Net spin moment per atom and surface energy computed for films that contain iron

This table lists the net spin moment per atom and surface energy of 8 films that contain iron, calculated with PBEsol in Quantum ESPRESSO.

```
crystal,crystal structure,film,net moment per atom (μB),surface energy (J/m²)
MnFe2Ni9(0001),P-3m1,12.1 Å,1.212,2.44
FePd(110),P4/mmm,5.7 Å,1.762,2.18
Fe3Co2(001),I4/mmm,21.1 Å,2.347,2.96
FeGe(10-10),P6/mmm,5.7 Å,0.924,1.83
MnFeTe2(10-10),P-3m1,14.1 Å,1.248,0.77
AlFeCoNi(110),P4mm,4.1 Å,1.067,2.02
FeBiI(100),Pmn2_1,7.5 Å,0.597,0.53
CrFe4(100),C2/m,11.4 Å,1.735,3.02
```

A larger net spin moment per atom goes, for most of the crystals, with a higher surface energy. One case that departs from this is MnFeTe2(10-10), whose net spin moment per atom of 1.248 μB exceeds the 1.067 μB of AlFeCoNi(110), while its surface energy of 0.77 J/m² is lower than the 2.02 J/m² of AlFeCoNi(110). The net spin moment per atom ranges from 0.597 μB for FeBiI(100) to 2.347 μB for Fe3Co2(001).